For 19 point defects in crystals that contain silicon, distance to the site's neighbours and change in volume per atom as calculated with PBEsol using VASP 6.6.1.

```
crystal     crystal structure                                                               defect  mean distance to neighbours (Å)  change in volume (%)
Zn2SiGeN4                  Pc                                                              12.5% S                           2.3117                 8.989
SnSiO4                   Cmmm  Cl-doped, +0.8% biaxial strain in the (001) plane, cell of 24 atoms                           2.1595                 8.096
Mg2SiGeN4                  Pc                                                              6.25% S                           2.2080                 5.662
NiSi2                fluorite                                           Bi-doped, cell of 48 atoms                           2.7314                 5.326
TiSiC2                    R3m                                           Sb-doped, cell of 28 atoms                           2.1303                 3.094
Si7SnC8                   R3m                                                              12.5% B                           2.0034                 2.354
Si5C3                      Pm                                           Bi-doped, cell of 32 atoms                           2.2512                 2.185
Ta5Si3                 I4/mcm                                                             8.33% Sb                           2.6977                 1.912
Si2GeN4                  Imma                                                              6.25% C                           1.9382                 1.102
SiC                      Pmma                                           Al-doped, cell of 32 atoms                           1.9676                 0.858
Si5Sn                    Imm2                                                                4% Al                           2.4376                 0.837
TiNbPd2Si2             Pmn2_1                                                             12.5% As                           2.6009                 0.719
CoWSi4                 P4/mmm                                           Ni-doped, cell of 24 atoms                           2.3103                 0.351
Si2Sn                    P3m1                                                             12.5% Sb                           2.6012                -0.026
Li2MgSi                 P-43m                                            P-doped, cell of 32 atoms                           2.9599                -0.362
WSi2                   I4/mmm  Cr-doped, −1.2% biaxial strain in the (001) plane, cell of 27 atoms                           2.5570                -0.539
Ru2Si3                  P-4c2                                                             12.5% Co                           2.3540                -1.679
Si5Ge4Sn3                P3m1                                                             16.7% Ga                           2.4873                -2.007
Si9Ge                     I-4                                            C-doped, cell of 40 atoms                           1.9839                -3.492
```

Between distance to the site's neighbours and change in volume per atom there is no clear trend in these data. Averaged over the 3 crystals that contain nitrogen, change in volume per atom is 5.251 %. The remaining crystals average 1.102 %. Change in volume per atom is largest for Zn2SiGeN4 with 12.5% S (8.989 %) and smallest for C-doped Si9Ge (-3.492 %). The distance to the site's neighbours of Cl-doped SnSiO4 (2.1595 Å) is close to that of Sb-doped TiSiC2 (2.1303 Å), while their change in volume per atom differs clearly, 8.096 % against 3.094 %.